## Computed mean nearest-neighbour distance, minimum direct gap and formation energy for crystals of space group Pm

The table below lists the mean nearest-neighbour distance, minimum direct gap and formation energy of 17 crystals of space group Pm, as calculated with r2SCAN in VASP 6.6.1.

| crystal | mean nearest-neighbour distance (Å) | minimum direct gap (eV) | formation energy (eV/atom) |
|---|---|---|---|
| Si2Sn | 2.4427 | 0.41 | 0.1493 |
| Ge6Sn2TeSe7 | 2.6564 | 0.45 | -0.2050 |
| Ge4Te3Se | 2.7052 | 0.49 | -0.0611 |
| AlIn2AsN4 | 1.9494 | 0.76 | -0.1862 |
| Bi5Sb3Te12 | 2.9325 | 0.87 | -0.1763 |
| WSnO5 | 1.8935 | 1.26 | -1.9551 |
| YScBN3 | 1.8165 | 1.40 | -1.2054 |
| ZnGa2In2CdO8 | 2.0086 | 1.41 | -1.8249 |
| Zn2Cd2Se3S | 2.4502 | 1.44 | -0.7958 |
| Zn2TeSe | 2.5041 | 1.50 | -0.6862 |
| ZnCd3S4 | 2.4414 | 1.74 | -0.8275 |
| Sc2AlIn3N6 | 2.2156 | 2.22 | -0.8618 |
| Mg6TeSe3S2 | 2.5170 | 2.38 | -1.4365 |
| La2Y2N3F3 | 2.3479 | 2.48 | -2.8161 |
| HfSi2GeO8 | 1.8322 | 2.57 | -2.7737 |
| ZrGe2SnO6 | 1.9485 | 3.24 | -1.9758 |
| LaLuY2O6 | 2.2620 | 4.52 | -3.8147 |

At 4.52 eV, the minimum direct gap of LaLuY2O6 is the largest in this set. That of Si2Sn, at 0.41 eV, is the smallest. As a rule, though not without exceptions, the crystals with the higher formation energy are those with the smaller minimum direct gap. The tendency is not followed by ZnCd3S4 and WSnO5. Here ZnCd3S4 has the higher formation energy, -0.8275 eV/atom compared with -1.9551 eV/atom, while its minimum direct gap of 1.74 eV is larger than the value of 1.26 eV for WSnO5. For the 3 crystals in the table that contain yttrium, the mean minimum direct gap amounts to 2.80 eV. The remaining crystals average 1.48 eV.